Refractive index and minimum direct gap of crystals that contain yttrium

The table below lists the refractive index and minimum direct gap of 9 crystals that contain yttrium, as calculated with PBEsol in VASP.

```
crystal,long-wavelength refractive index,minimum direct gap (eV)
YAl2InN4 (P2/m),2.83,1.51
YGa2N3 (I-4m2),2.64,1.62
YAl2InN4 (P3m1),2.52,1.31
Y2Ti2O7 (Fd-3m),2.45,2.84
YAl3N4 (Cm),2.35,2.99
YScNb2O8 (P2),2.31,3.54
YV2BiO8 (I-4m2),2.25,3.01
YInO3 (P3m1),2.25,1.98
YTaO4 (C2/c),2.18,4.08
```

Crystals with a higher refractive index tend, on the whole, to have a smaller minimum direct gap. An exception is YAl3N4 compared with YInO3: its refractive index is higher, 2.35 against 2.25, yet its minimum direct gap, 2.99 eV, is larger than the 1.98 eV of YInO3. With 2.83, YAl2InN4 (P2/m) shows the highest refractive index of the set, while YTaO4, with 2.18, shows the lowest. Averaged over the 5 crystals that contain oxygen, the refractive index is 2.29. For the others it is 2.58.

Whether each of these crystals can actually be synthesized is not shown by such calculations. Some are known only as hypothetical structures.